### Table of minimum direct gaps for crystals that contain sulfur

The table lists the minimum direct gaps of 16 crystals that contain sulfur, calculated with PBE0@PBE in GPAW. Before these calculations, the crystal structures were relaxed with r2SCAN. The mean atomic mass followed directly from the chemical formula.

\begin{tabular}{lrrr}
\hline
crystal & structure & mean atomic mass (u) & minimum direct gap (eV) \\
\hline
KPH2SO3 & Cm & 19 & 6.825 \\
YSF & R-3m & 47 & 5.483 \\
SrS & rock salt & 60 & 4.777 \\
Al2CdS4 & I-4 & 42 & 4.631 \\
ZnS & wurtzite & 49 & 4.123 \\
AlGaS3 & Cc & 39 & 4.093 \\
BaS & rock salt & 85 & 3.974 \\
Cs2Y2S3O & Pm & 69 & 3.761 \\
BeCd2SeS2 & Imm2 & 63 & 3.219 \\
MgCd2SeS2 & Imm2 & 65 & 3.200 \\
AgGaS2 & I-42d & 60 & 2.941 \\
BeHgS2 & R3m & 68 & 2.473 \\
MgHgS2 & R3m & 72 & 2.339 \\
Zn3CdTe2S2 & Cmm2 & 78 & 2.212 \\
Cd3Se2S & P3m1 & 88 & 2.178 \\
Ge2Bi2Te3S2 & Cm & 112 & 1.728 \\
\hline
\end{tabular}

Where the minimum direct gap was larger, the mean atomic mass was usually lower. This did not hold for BaS and AgGaS2. BaS had a larger minimum direct gap (3.974 eV, against 2.941 eV for AgGaS2), and yet its mean atomic mass was higher: 85 u against 60 u. Another pair that did not follow the tendency was SrS and AlGaS3. SrS had the larger minimum direct gap (4.777 eV versus 4.093 eV), but its mean atomic mass was higher, at 60 u against 39 u. At the top of the range in minimum direct gap stood KPH2SO3 with 6.825 eV, and at the bottom Ge2Bi2Te3S2 with 1.728 eV.